### Calculated Debye temperature, longitudinal speed of sound, mean nearest-neighbour distance and minimum optical phonon frequency of crystals of space group Cm

Calculations with MACE-MPA-0, run in MACE 0.3.16, supply the Debye temperature, longitudinal speed of sound, mean nearest-neighbour distance and minimum optical phonon frequency of the 16 crystals of space group Cm in the table.

```
crystal        elastic Debye temperature (K)  longitudinal speed of sound (km/s)  mean nearest-neighbour distance (Å)  min. optical phonon at Γ (cm⁻¹)
SiPb2C                                142.52                                2.49                                 2.24                             29.1
Mg2Zn5CdO8                            378.62                                5.71                                 2.01                             53.9
NbMo2Si5Ge                            648.18                                7.90                                 2.61                            162.3
Sc2AlN3                               610.52                                8.01                                 2.02                            132.6
ZrHfN2O                               437.72                                5.95                                 2.14                             57.1
ZnCdCu2O4                             270.15                                4.80                                 1.99                             50.0
Al3B3Bi2SbAs3                         276.18                                4.41                                 2.25                             70.6
YSc2Al3N6                             519.29                                7.82                                 2.02                            114.8
GeSn7                                 174.49                                3.32                                 2.77                             34.4
MnZnCd2Te4                            167.73                                3.28                                 2.77                             31.8
Co2Pt5RuSi8                           377.70                                5.34                                 2.36                             57.0
HfIn2GeO7                             349.50                                5.18                                 1.91                             78.8
TaNb3Sb2As2                           368.33                                5.43                                 2.67                             88.1
Sc2AlGa3N6                            604.06                                7.26                                 1.97                            121.5
AlGa5AsP5                             349.84                                5.46                                 2.33                             62.2
Mg3PbTe2Se2                           164.00                                3.16                                 2.71                             25.7
```

NbMo2Si5Ge has the highest minimum optical phonon frequency in the table, 162.3 cm⁻¹, and Mg3PbTe2Se2 the lowest, 25.7 cm⁻¹. Crystals with a higher Debye temperature tend to have a higher minimum optical phonon frequency as well. Mg2Zn5CdO8 and Al3B3Bi2SbAs3 run against this trend: Mg2Zn5CdO8 has the higher Debye temperature (378.62 K against 276.18 K), yet its minimum optical phonon frequency is lower, 53.9 cm⁻¹ against 70.6 cm⁻¹. Averaged over the 3 crystals that contain scandium, the minimum optical phonon frequency comes to 123.0 cm⁻¹, compared with 61.6 cm⁻¹ for the rest.